# Longitudinal speeds of sound of crystals of space group Fm-3m

The table lists the longitudinal speeds of sound of 11 crystals of space group Fm-3m, calculated with SevenNet-0 in SevenNet. The column of mean atomic mass is derived from the formula and is not a result of the calculations.

| crystal | mean atomic mass (u) | longitudinal speed of sound (km/s) |
|---|---|---|
| Li3P | 13 | 6.3 |
| CaV2O6 | 26 | 9.1 |
| CaNb2O6 | 36 | 8.6 |
| BaCaSn2O6 | 51 | 6.4 |
| BaSrRu2O6 | 52 | 5.7 |
| CaTa2O6 | 55 | 7.2 |
| CsRbSb2O6 | 56 | 6.0 |
| Sr6SnPbO2 | 88 | 3.7 |
| HfTiIr6 | 172 | 4.4 |
| HfVIr6 | 173 | 4.5 |
| HfFeIr6 | 173 | 4.6 |

In the table, CaV2O6 has the highest longitudinal speed of sound, at 9.1 km/s, and Sr6SnPbO2 has the lowest longitudinal speed of sound, at 3.7 km/s. In most cases, a crystal whose mean atomic mass is higher has a lower longitudinal speed of sound. Compare HfFeIr6 with Sr6SnPbO2: the mean atomic mass is 173 u and 88 u, so HfFeIr6 has the higher mean atomic mass. The longitudinal speed of sound of HfFeIr6 (4.6 km/s) is nevertheless higher than that of Sr6SnPbO2 (3.7 km/s). Series with one element going down a group: CaV2O6 9.1 km/s, CaNb2O6 8.6 km/s, CaTa2O6 7.2 km/s. The longitudinal speed of sound falls throughout. Mean longitudinal speed of sound: 7.8 km/s for the 4 crystals that contain calcium, 5.0 km/s for the rest.